# Calculated effective hole mass and band gap of crystals of space group P3m1

For 9 crystals of space group P3m1, we calculated the effective hole mass and band gap with rSCAN as implemented in VASP. Before these calculations, the structures were relaxed with r2SCAN, which is a different method.

```
crystal      hole mass (mₑ)  band gap (eV)
Ba3AsPS8              0.817            1.7
Mg5Hg3SeS7            0.465            0.9
AlIn2AsP2             0.211            1.4
Zn2BeS3               0.463            3.4
AlGaInAs3             0.131            0.6
LaLuO3                1.226            4.5
Al3Ga3Sb5As           0.147            0.4
AlGaIn6N8             0.256            0.7
Al3Ga3AsP5            0.354            1.6
```

- Of all crystals listed, LaLuO3 has the largest band gap (4.5 eV), while Al3Ga3Sb5As has the smallest band gap (0.4 eV).
- In most cases, the crystals with the larger band gap also have the larger effective hole mass.
- A departure from this pattern appears for Al3Ga3AsP5 and Mg5Hg3SeS7. The band gap is larger for Al3Ga3AsP5 (1.6 eV) than for Mg5Hg3SeS7 (0.9 eV), yet the effective hole mass is smaller for Al3Ga3AsP5 (0.354 mₑ) than for Mg5Hg3SeS7 (0.465 mₑ).
- Averaged over the 5 crystals that contain aluminium, the band gap is 0.9 eV, against 2.6 eV for the rest.